**The mean nearest-neighbour distance and band gap of crystals that contain calcium**

The table lists the mean nearest-neighbour distance and band gap of 9 crystals that contain calcium, calculated with PBEsol in VASP.

```
crystal	structure	mean nearest-neighbour distance (Å)	band gap (eV)
Sr2Ca2As2O	I4/mmm	2.6144	1.135
CaZnS2	Pmmn	2.5557	2.135
Na2CaV4O12	P4/nbm	1.8014	2.822
Ca2MgHgI2N2	Cmm2	2.3424	0.813
CaH2CClO3	C2/m	1.4120	3.499
CaSn3Te4	Pm-3m	3.1496	0.000
CaTi2PbO6	Cmcm	2.0697	1.161
CaSbBr	Fdd2	2.9160	0.000
CaGe2	Cmmm	2.6568	0.000
```

In most cases, the band gap is smaller where the mean nearest-neighbour distance is larger. Sr2Ca2As2O departs from this trend: its mean nearest-neighbour distance of 2.6144 Å exceeds the 2.3424 Å of Ca2MgHgI2N2, yet its band gap of 1.135 eV is larger than the 0.813 eV of Ca2MgHgI2N2. The largest mean nearest-neighbour distance belongs to CaSn3Te4 (3.1496 Å), the smallest to CaH2CClO3 (1.4120 Å). Measured band gaps are typically larger than those obtained with PBEsol.